Calculated ionisation energy, band gap and layer spacing for sheets that contain molybdenum

The table lists the ionisation energy, band gap and layer spacing of 10 sheets that contain molybdenum, all calculated with r2SCAN+D3(BJ) in VASP.

```
crystal        form  ionisation energy (eV)  band gap (eV)  layer spacing (Å)
WMoTeSe3   2 layers                   4.716          1.060             6.5637
MoSe2      5 layers                   5.179          1.065             6.5330
MoS2       5 layers                   5.459          1.109             6.1830
WMoTe2S2   3 layers                   5.066          1.141             6.8967
Mo2Se3S    2 layers                   5.094          1.160             6.4018
MoTe4Br    2 layers                   5.130          1.165             6.6563
WMoSe4     3 layers                   5.152          1.198             6.5334
Mo2TeSe2S  2 layers                   5.475          1.343             7.0393
WMoS4      2 layers                   5.567          1.346             6.2052
ZrMo2O8    2 layers                   9.215          3.642             6.0207
```

Of all entries, ZrMo2O8 shows the largest band gap (3.642 eV), while WMoTeSe3 shows the smallest band gap (1.060 eV). Crystals with a higher ionisation energy mostly have a larger band gap as well. MoSe2 and Mo2Se3S break the tendency. The ionisation energy is higher for MoSe2 (5.179 eV, against 5.094 eV), while the band gap is smaller for MoSe2 (1.065 eV, against 1.160 eV).